# Mean nearest-neighbour distance and band gap of films that contain sulfur

We calculated the mean nearest-neighbour distance and band gap of 16 films that contain sulfur. The method was PBEsol. The calculations ran in VASP.

| crystal | crystal structure | film | mean nearest-neighbour distance (Å) | band gap (eV) |
|---|---|---|---|---|
| CrAgS2(11-20) | R3m | 3.5 Å | 2.30 | 0.0 |
| Pt3TeS2(101) | – | 9 Å, Te at the surface | 2.32 | 0.0 |
| NbS2(100) | rutile | 9.0 Å | 2.37 | 0.0 |
| Ir2SbAsS2(001) | P2_1 | 11.8 Å | 2.37 | 0.4 |
| Cd2HgS3(11-20) | P3m1 | 4.1 Å | 2.45 | 1.8 |
| ZnCd3Se2S2(11-20) | R3m | 10.3 Å | 2.46 | 1.5 |
| PbS(110) | rock salt | 10.4 Å | 2.84 | 0.0 |
| CuAsS(001) | Pnma | 5.4 Å | 2.16 | 0.0 |
| TiS(10-10) | NiAs type | 5.6 Å | 2.39 | 0.0 |
| Na2Zn2S3(010) | P2_1/c | 7.1 Å | 2.38 | 2.4 |
| HgS(110) | zinc blende | 16.6 Å | 2.50 | 0.2 |
| Ti2GaSeS2(100) | C2 | 14.1 Å | 2.44 | 0.0 |
| Pb5SeS4(11-20) | R-3m | 4.2 Å | 2.71 | 1.7 |
| CdS(110) | rock salt | 13.4 Å | 2.63 | 0.0 |
| Li2S(110) | antifluorite | 4.0 Å | 2.36 | 3.4 |
| Cu2S(001) | – | 8 Å, Cu at the surface | 2.20 | 1.0 |

The mean nearest-neighbour distance ranges from 2.16 Å for CuAsS(001) to 2.84 Å for PbS(110). There is no clear link between the mean nearest-neighbour distance and the band gap in this set. The mean nearest-neighbour distance of NbS2(100) is 2.37 Å, close to the 2.36 Å of Li2S(110). Yet the band gap of NbS2(100) is 0.0 eV, while that of Li2S(110) is 3.4 eV.